Density of states near the Fermi level and work function of films that contain silicon

Using AM05 as implemented in SIESTA 5.4.2, we obtain the density of states near the Fermi level and work function of 20 films that contain silicon, shown in the table. We use crystal structures that were previously relaxed with PBE.

```
crystal,crystal structure,film,DOS within 0.2 eV of the Fermi level (states/eV per atom),work function (eV)
SrPtSi(001),P2_13,6.5 Å,0.42,2.888
Ti2SiC(100),P2_1/m,9.3 Å,0.76,3.244
TiSi(001),Pnma,7.5 Å,1.05,3.761
NbSiC2(11-20),R3m,8.0 Å,0.29,3.775
Ti4AlSi3(001),–,"10 Å, Al at the surface",0.82,3.898
CoNiSiGe(010),Pmc2_1,5.9 Å,0.54,3.932
Ti4PtSi3(001),–,"10 Å, Pt at the surface",0.94,3.953
ZrSi2(001),Cmcm,7.4 Å,0.41,4.071
NiPdSi2(010),Pmc2_1,5.9 Å,0.57,4.194
TiSi2(010),Fddd,4.1 Å,0.78,4.219
TiVSi4(010),Amm2,5.2 Å,0.73,4.266
NiSi(001),Pnma,11.2 Å,0.39,4.284
WMoSi4(010),Cmmm,7.9 Å,0.50,4.313
NiSiGe(110),half-Heusler,4.0 Å,0.43,4.408
Ni2SiGe(100),Pmn2_1,8.5 Å,0.48,4.419
HfTiSi2Ge2(110),F222,4.4 Å,0.60,4.422
TiTaSi4(010),Amm2,7.1 Å,0.45,4.438
NiPdSiGe(100),Pmn2_1,3.4 Å,0.49,4.555
NiPtSiGe(100),P2_1,9.7 Å,0.46,4.612
WSi2(101),I4/mmm,6.0 Å,0.65,4.886
```

We find no clear connection between the density of states near the Fermi level and the work function of these crystals. The 8 crystals that contain titanium have a mean density of states near the Fermi level of 0.77 states/eV per atom, and the others one of 0.47 states/eV per atom. With 1.05 states/eV per atom, TiSi(001) tops the table in density of states near the Fermi level, and NbSiC2(11-20) comes last with 0.29 states/eV per atom.